Density and mean nearest-neighbour distance of crystals that contain gallium

Below are 14 crystals that contain gallium. Their density and mean nearest-neighbour distance come from calculations with PBE in VASP 6.6.1. The mean atomic mass is not a calculated result. It follows from the formula.

| crystal | density (g/cm³) | mean nearest-neighbour distance (Å) | mean atomic mass (u) |
|---|---|---|---|
| Al3GaAs2N6 (P3m1) | 4.1 | 1.9302 | 32.05 |
| Mn6AlGaC2 (Fm-3m) | 6.8 | 2.0595 | 45.04 |
| GaIn2BN4 (Pm) | 6.3 | 1.8225 | 45.78 |
| GaInO3 (R3m) | 6.2 | 1.9589 | 46.51 |
| Mn6GaInC2 (P4/mmm) | 7.7 | 2.0884 | 53.82 |
| GaAl3As4 (Pm-3m) | 4.9 | 2.6645 | 56.29 |
| GaInSbN3 (I4mm) | 7.1 | 2.1633 | 58.05 |
| Ga3BiN4 (Pm) | 7.2 | 2.0025 | 59.27 |
| Al3Ga2InAs6 (P31m) | 4.4 | 2.4981 | 65.40 |
| Ga7Sb3P4 (R3) | 4.8 | 2.4516 | 69.80 |
| Ga2In3As5 (I-4m2) | 5.2 | 2.5922 | 85.85 |
| GaIn4SbAs4 (I4mm) | 6.4 | 2.7526 | 95.05 |
| MgGaAgPt (F-43m) | 9.9 | 2.7835 | 99.24 |
| Y2GaSn2Sb (Amm2) | 6.5 | 3.0238 | 101.12 |

MgGaAgPt has the highest density in the table, at 9.9 g/cm³. Al3GaAs2N6 has the lowest density, at 4.1 g/cm³. There is no clear trend between density and mean atomic mass in this set of crystals.

We cannot tell from these calculations whether every crystal here can be made. Some are only on paper.